## Crystals of space group Cmmm with their computed effective electron mass and band gap

The table below lists the effective electron mass and band gap of 12 crystals of space group Cmmm. All values were calculated with r2SCAN in VASP.

\begin{tabular}{lrr}
\hline
crystal & electron mass (mₑ) & band gap (eV) \\
\hline
CdPt3O6 & 2.53 & 0.37 \\
Ca2Cl2O & 0.89 & 4.10 \\
LaNbO4 & 0.82 & 2.42 \\
ZrHf2GeO8 & 0.74 & 3.04 \\
Ba2SrTi3O9 & 0.63 & 2.20 \\
Sr2Cl2O & 0.62 & 3.88 \\
Ba2Cl2O & 0.61 & 3.46 \\
ScPO4 & 0.55 & 1.77 \\
Sr3ZrHf2O9 & 0.51 & 4.14 \\
RbKSr2Cl6 & 0.46 & 5.50 \\
HfSiGe2O8 & 0.36 & 3.00 \\
YSc4GaN6 & 0.29 & 0.61 \\
\hline
\end{tabular}

- At 2.53 mₑ, CdPt3O6 tops the table in effective electron mass, while YSc4GaN6 sits at the bottom with 0.29 mₑ.
- In this table the effective electron mass and the band gap show no clear relation to each other.
- In Ca2Cl2O 0.89 mₑ, Sr2Cl2O 0.62 mₑ, Ba2Cl2O 0.61 mₑ, a single element moves down its group from one entry to the next, and each step brings a drop in the effective electron mass.

Whether a crystal in this list can be made is a separate question that such calculations do not answer, and some exist only on paper.